Calculations with G0W0@PBE in ABINIT yield the minimum direct gaps of 9 crystals of three elements, which the table collects. The crystal structures had been relaxed beforehand with r2SCAN. The column of mean atomic mass follows from the chemical formula and was not calculated.

| crystal | minimum direct gap (eV) | mean atomic mass (u) |
|---|---|---|
| YTaO4 (Cmmm) | 4.28 | 55.64 |
| Ca2AsI (P3m1) | 2.97 | 70.49 |
| CaHfO3 (cubic perovskite) | 5.55 | 53.31 |
| ZrCoBi (half-Heusler) | 1.72 | 119.71 |
| TlPbI3 (cubic perovskite) | 1.95 | 158.46 |
| PbBrCl (Cmmm) | 4.09 | 107.52 |
| NaPbI3 (cubic perovskite) | 2.09 | 122.18 |
| Y2PF3 (Cmmm) | 2.58 | 44.30 |
| CaTiO3 (Amm2) | 4.61 | 27.19 |

In most cases, where the mean atomic mass is higher, the minimum direct gap is smaller. The tendency does not hold for YTaO4 and Y2PF3. Although YTaO4 has a higher mean atomic mass (55.64 u, compared with 44.30 u), its minimum direct gap is larger: 4.28 eV against 2.58 eV. Of the crystals in the table, CaHfO3 has the largest minimum direct gap, 5.55 eV, and ZrCoBi the smallest minimum direct gap, 1.72 eV.